This table holds density, band gap and mean nearest-neighbour distance for 9 crystals of space group P2/c that contain oxygen. The values come from PBEsol calculations run in VASP 6.6.1.

| crystal | density (g/cm³) | band gap (eV) | mean nearest-neighbour distance (Å) |
|---|---|---|---|
| FeWO4 | 7.78 | 0.000 | 1.90 |
| AlAgTe2O8 | 6.17 | 0.000 | 1.92 |
| NdTaO4 | 8.33 | 0.355 | 2.00 |
| NaMnO2 | 4.29 | 1.258 | 2.01 |
| VGaO4 | 5.30 | 1.500 | 1.81 |
| GeSnO4 | 6.70 | 1.535 | 1.91 |
| TaGaO4 | 8.18 | 3.462 | 1.93 |
| TaInO4 | 8.22 | 3.601 | 1.97 |
| TaAlO4 | 7.48 | 3.623 | 1.90 |

Replacing one element by its heavier group neighbours, as in TaAlO4 3.623 eV, TaGaO4 3.462 eV, TaInO4 3.601 eV, moves the band gap in both directions. Sorting the crystals by band gap leaves the densities without a clear trend. Of the crystals in the table, 4 contain tantalum. Their mean band gap is 2.760 eV, and that of the others is 0.859 eV. Band gaps calculated with PBEsol are usually smaller than measured ones.